# Maximum zone-centre phonon frequency without LO shift and volume per atom for a set of crystals of space group R-3

The table lists maximum zone-centre phonon frequency without LO shift and volume per atom for 11 crystals of space group R-3. All values were obtained from MACE-MPA-0 calculations in MACE.

```json
[
  {"crystal": "MgTiB2O6", "max. phonon at Γ, no LO shift (cm⁻¹)": 1170.6, "volume per atom (Å³)": 9.44},
  {"crystal": "ScInBi2O6", "max. phonon at Γ, no LO shift (cm⁻¹)": 596.9, "volume per atom (Å³)": 14.95},
  {"crystal": "NbBiH2O6", "max. phonon at Γ, no LO shift (cm⁻¹)": 1169.8, "volume per atom (Å³)": 10.05},
  {"crystal": "Li2TaNbO6", "max. phonon at Γ, no LO shift (cm⁻¹)": 883.0, "volume per atom (Å³)": 11.02},
  {"crystal": "La2TiPbO6", "max. phonon at Γ, no LO shift (cm⁻¹)": 611.4, "volume per atom (Å³)": 15.35},
  {"crystal": "ZrCdB2O6", "max. phonon at Γ, no LO shift (cm⁻¹)": 1157.7, "volume per atom (Å³)": 11.44},
  {"crystal": "MgHfB2O6", "max. phonon at Γ, no LO shift (cm⁻¹)": 1189.0, "volume per atom (Å³)": 10.07},
  {"crystal": "La2PtSiO6", "max. phonon at Γ, no LO shift (cm⁻¹)": 633.9, "volume per atom (Å³)": 12.65},
  {"crystal": "Li2TaAsO6", "max. phonon at Γ, no LO shift (cm⁻¹)": 827.4, "volume per atom (Å³)": 10.00},
  {"crystal": "Li2MgC2O6", "max. phonon at Γ, no LO shift (cm⁻¹)": 1379.6, "volume per atom (Å³)": 9.58},
  {"crystal": "MgZrB2O6", "max. phonon at Γ, no LO shift (cm⁻¹)": 1179.4, "volume per atom (Å³)": 10.30}
]
```

In general, volume per atom falls as maximum zone-centre phonon frequency without LO shift rises in this set. For MgZrB2O6 and Li2TaAsO6, the trend is reversed: 1179.4 cm⁻¹ against 827.4 cm⁻¹ in maximum zone-centre phonon frequency without LO shift, but 10.30 Å³ against 10.00 Å³ in volume per atom, so the volume per atom of MgZrB2O6 is larger. An additional deviation involves MgHfB2O6 and MgTiB2O6. Despite a higher maximum zone-centre phonon frequency without LO shift of 1189.0 cm⁻¹ against 1170.6 cm⁻¹ for MgTiB2O6, MgHfB2O6 has a volume per atom of 10.07 Å³, which is larger than the value of 9.44 Å³ for MgTiB2O6. Across the set, volume per atom spans 9.44 Å³ (MgTiB2O6) to 15.35 Å³ (La2TiPbO6).